Given: the volume per atom and formation energy of 9 crystals of space group Imma that contain silicon, as calculated with PBE in VASP. The mean atomic mass follows directly from the formula and is not a calculated value.

| crystal | mean atomic mass (u) | volume per atom (Å³) | formation energy (eV/atom) |
|---|---|---|---|
| ZnSiH6 | 12.4 | 11.89 | 0.19 |
| Si2Sn | 58.3 | 24.78 | 0.13 |
| Si5Sn2 | 54.0 | 23.64 | 0.11 |
| NaFe3Si2 | 41.1 | 14.07 | −0.08 |
| SrFe3Si2 | 51.9 | 15.06 | −0.23 |
| Pr3Ni4PdSi | 88.0 | 18.54 | −0.49 |
| PrCo3Si2 | 62.3 | 14.23 | −0.63 |
| NdCo3Si2 | 62.9 | 14.10 | −0.65 |
| ErCo3Si2 | 66.7 | 13.44 | −0.73 |

The largest volume per atom belongs to Si2Sn, at 24.78 Å³, and the smallest volume per atom to ZnSiH6, at 11.89 Å³. Sorting by mean atomic mass does not sort the crystals by volume per atom in any clear way. Those that contain cobalt, 3 in all, average 13.92 Å³ in volume per atom. The remaining crystals average 18.00 Å³.